# Table of density, Fermi velocity and volume per atom for crystals that contain platinum

For 9 crystals that contain platinum, the table gives the density, Fermi velocity and volume per atom as calculated with rVV10 using VASP 6.6.1.

| crystal | structure | density (g/cm³) | mean Fermi velocity (×10⁵ m/s) | volume per atom (Å³) |
|---|---|---|---|---|
| FePt2 | P-3m1 | 16.3 | 4.73 | 15.2 |
| FePt | WC type | 14.4 | 3.56 | 14.5 |
| Cu2AuPt | F-43m | 14.1 | 7.34 | 15.2 |
| PtSi | CsCl type | 12.3 | 8.52 | 15.1 |
| Fe3Pt | Cu3Au type | 11.3 | 3.02 | 13.3 |
| PtSi | rock salt | 11.1 | 8.68 | 16.7 |
| PtSi | wurtzite | 9.1 | 8.74 | 20.3 |
| PtSi | zinc blende | 9.0 | 9.27 | 20.5 |
| Al2Pt | I4/mmm | 8.8 | 9.51 | 15.6 |

At 9.51 ×10⁵ m/s, the Fermi velocity of Al2Pt is the highest in the table. That of Fe3Pt, at 3.02 ×10⁵ m/s, is the lowest. Where the Fermi velocity is higher, the volume per atom is usually larger as well.

Compared with PtSi (wurtzite), Al2Pt has the higher Fermi velocity (9.51 ×10⁵ m/s against 8.74 ×10⁵ m/s) and still the smaller volume per atom (15.6 Å³ against 20.3 Å³). Averaged over the 3 crystals that contain iron, the Fermi velocity is 3.77 ×10⁵ m/s, against 8.68 ×10⁵ m/s for the rest. With almost equal Fermi velocity, 8.68 ×10⁵ m/s for PtSi (rock salt) and 8.74 ×10⁵ m/s for PtSi (wurtzite), the two differ clearly in volume per atom: 16.7 Å³ against 20.3 Å³.